Table of density of states near the Fermi level, Fermi velocity and volume per atom for crystals of space group I4/mmm

I calculated density of states near the Fermi level, Fermi velocity and volume per atom for 10 crystals of space group I4/mmm with OFR2, using VASP 6.6.1. The results are collected in the table below.

| crystal | DOS within 0.2 eV of the Fermi level (states/eV per atom) | mean Fermi velocity (×10⁵ m/s) | volume per atom (Å³) |
|---|---|---|---|
| V2Ga | 0.9 | 2.698 | 13.5 |
| V2Al | 0.9 | 2.848 | 13.9 |
| V2In | 0.7 | 3.577 | 15.6 |
| V2Sn | 0.7 | 3.232 | 15.5 |
| LaN2 | 0.6 | 4.615 | 14.0 |
| LaO2 | 0.4 | 5.350 | 13.3 |
| TaNi3 | 0.4 | 4.372 | 11.9 |
| NbGe2 | 0.3 | 6.969 | 16.1 |
| Cu3Ge | 0.3 | 8.544 | 12.2 |
| TaAl3 | 0.2 | 3.234 | 15.5 |

- On the whole, a higher Fermi velocity goes with a lower density of states near the Fermi level in this table.
- This does not hold for LaO2 and TaAl3. Although LaO2 has the higher Fermi velocity (5.350 ×10⁵ m/s against 3.234 ×10⁵ m/s), its density of states near the Fermi level of 0.4 states/eV per atom is higher than that of TaAl3, 0.2 states/eV per atom.
- The largest value of Fermi velocity in this set, 8.544 ×10⁵ m/s, is that of Cu3Ge. The smallest, 2.698 ×10⁵ m/s, is that of V2Ga.
- A pair with similar Fermi velocity but distinct density of states near the Fermi level is V2Sn (3.232 ×10⁵ m/s, 0.7 states/eV per atom) and TaAl3 (3.234 ×10⁵ m/s, 0.2 states/eV per atom).